# Net spin moments per atom for a set of crystals that contain oxygen

The table below lists the net spin moments per atom of 13 crystals that contain oxygen, which we calculate with BLYP in VASP. We use crystal structures that were relaxed beforehand with PBEsol. The mean atomic mass in the table is not a result of the calculations but follows from the formula. Some of these crystals exist only on paper, and calculations of this kind do not show which of them can be made.

| crystal | structure | mean atomic mass (u) | net moment per atom (μB) |
|---|---|---|---|
| Sr2VGeO6 | P-3m1 | 39 | 0.100 |
| KYCoO3 | Imm2 | 39 | 0.167 |
| Sr2ZrRuO6 | I4/m | 46 | 0.200 |
| MnBO3 | R-3 | 23 | 0.200 |
| Sr2ReGeO6 | P-3m1 | 53 | 0.270 |
| Sr2MnGeO6 | P-3m1 | 40 | 0.300 |
| SrCaRu2O6 | I-42m | 43 | 0.352 |
| Sr2CdFeO4 | I4/mmm | 51 | 0.366 |
| VPbO2 | R-3m | 73 | 0.447 |
| VSnO2 | R-3m | 50 | 0.463 |
| Ti2MnO4 | spinel | 31 | 0.506 |
| KYCrO3 | Imm2 | 38 | 0.514 |
| Li2MnO2 | Immm | 20 | 0.600 |

The net spin moment per atom ranges from 0.100 μB for Sr2VGeO6 to 0.600 μB for Li2MnO2. We find no clear connection between the net spin moment per atom and the mean atomic mass of these crystals. The 3 crystals that contain germanium have a mean net spin moment per atom of 0.223 μB, the others a mean of 0.382 μB.